# Calculated change in volume per atom, distance to the site's neighbours and density of states near the Fermi level for zinc-doped crystals

Values of change in volume per atom, distance to the site's neighbours and density of states near the Fermi level for 11 zinc-doped crystals follow. They were calculated with r2SCAN in the unnamed code.

| crystal | crystal structure | defect | change in volume (%) | mean distance to neighbours (Å) | DOS within 0.4 eV of the Fermi level (states/eV per atom) |
|---|---|---|---|---|---|
| AlGaPN | Pmm2 | Zn-doped, cell of 32 atoms | −0.2 | 2.2186 | 0.1 |
| Cu2GeS3 | Imm2 | Zn-doped, cell of 30 atoms | 1.4 | 2.3418 | 0.1 |
| AlCo | CsCl type | Zn-doped, cell of 32 atoms | 0.0 | 2.4617 | 0.4 |
| WSi2 | I4/mmm | Zn-doped, cell of 27 atoms | 1.0 | 2.6566 | 0.2 |
| V3Cu2 | I4/mmm | Zn-doped, cell of 25 atoms | 0.6 | 2.7191 | 0.7 |
| CuAu | P4/mmm | Zn-doped, cell of 32 atoms | 0.4 | 2.7680 | 0.3 |
| Nb4Al3 | P6/mmm | Zn-doped, cell of 28 atoms | −0.4 | 2.8058 | 0.7 |
| ZrAl2Ga | I4/mmm | Zn-doped, cell of 36 atoms | 0.0 | 2.9180 | 0.3 |
| Li7Mg | P-6m2 | Zn-doped, cell of 48 atoms | −2.2 | 2.9435 | 0.4 |
| GaIn3Te4 | P-1 | Zn-doped, cell of 32 atoms | −1.6 | 2.9584 | 0.4 |
| Sc9Al3O2 | P-3m1 | Zn-doped, cell of 28 atoms | −0.4 | 3.1024 | 0.8 |

At 3.1024 Å, the distance to the site's neighbours of Zn-doped Sc9Al3O2 is the largest distance to the site's neighbours in the table. At 2.2186 Å, that of Zn-doped AlGaPN is the smallest distance to the site's neighbours. Distance to the site's neighbours and density of states near the Fermi level tend to rise together. Zn-doped ZrAl2Ga is an exception: its distance to the site's neighbours is larger than that of Zn-doped V3Cu2 (2.9180 Å against 2.7191 Å), yet its density of states near the Fermi level is lower (0.3 states/eV per atom against 0.7 states/eV per atom). The tendency fails for Zn-doped CuAu and Zn-doped AlCo too: although the distance to the site's neighbours of Zn-doped CuAu (2.7680 Å) is larger than that of Zn-doped AlCo (2.4617 Å), its density of states near the Fermi level (0.3 states/eV per atom) is lower than that of Zn-doped AlCo (0.4 states/eV per atom).